Using PET-OMAD-S in UPET, we calculated the lattice parameter a and density of 16 crystals with the cubic perovskite structure, which the table below summarizes. The mean atomic mass is not a calculated result but follows directly from the chemical formula.

| crystal | a (Å) | mean atomic mass (u) | density (g/cm³) |
|---|---|---|---|
| KHgI3 | 5.89 | 124.08 | 5.041 |
| CsPbBr3 | 5.87 | 115.96 | 4.753 |
| CsHgBr3 | 5.53 | 114.64 | 5.623 |
| KCdI3 | 5.86 | 106.44 | 4.390 |
| KGeI3 | 5.80 | 98.49 | 4.201 |
| YGaRh3 | 4.51 | 93.47 | 8.474 |
| VPbS3 | 4.59 | 70.86 | 6.092 |
| TiPbS3 | 4.70 | 70.25 | 5.603 |
| HfSnO3 | 4.09 | 69.04 | 8.348 |
| CsGeCl3 | 5.21 | 62.38 | 3.657 |
| KBiO3 | 4.21 | 59.21 | 6.584 |
| BaNbO3 | 4.08 | 55.65 | 6.804 |
| BaZrO3 | 4.18 | 55.31 | 6.274 |
| SrMoO3 | 3.95 | 46.31 | 6.221 |
| SrZrO3 | 4.13 | 45.37 | 5.355 |
| CaZrO3 | 4.10 | 35.86 | 4.335 |

- The lattice parameter a mostly increases together with the mean atomic mass.
- Compared with CsGeCl3, YGaRh3 has a higher mean atomic mass (93.47 u against 62.38 u) but a smaller lattice parameter a (4.51 Å against 5.21 Å), contrary to the trend.
- The mean lattice parameter a is 5.85 Å among the 3 crystals that contain iodine and 4.55 Å among the rest.